Every value in the table below is a calculated one: UPET 0.3.1 was used with PET-OMat-S to obtain the maximum zone-centre phonon frequency without LO shift and minimum optical phonon frequency of 7 crystals of space group P4/nmm that contain molybdenum.

| crystal | max. phonon at Γ, no LO shift (cm⁻¹) | min. optical phonon at Γ (cm⁻¹) |
|---|---|---|
| WMoO6 | 987 | −116.1 |
| AgMo | 226 | −115.8 |
| CuMo | 284 | −79.5 |
| Cu3Mo2 | 250 | 29.5 |
| NiMo | 226 | 37.5 |
| TiCuMo | 283 | 112.4 |
| MoSiGe | 377 | 147.2 |

The minimum optical phonon frequency of WMoO6, −116.1 cm⁻¹, is close to the −115.8 cm⁻¹ of AgMo, but the two crystals are clearly apart in maximum zone-centre phonon frequency without LO shift, with 987 cm⁻¹ and 226 cm⁻¹. If you compare the maximum zone-centre phonon frequency without LO shift with the minimum optical phonon frequency crystal by crystal, no clear trend appears.

The phonon frequencies in the table include negative values. By convention these represent imaginary frequencies, which indicate that this form of the structure is not stable.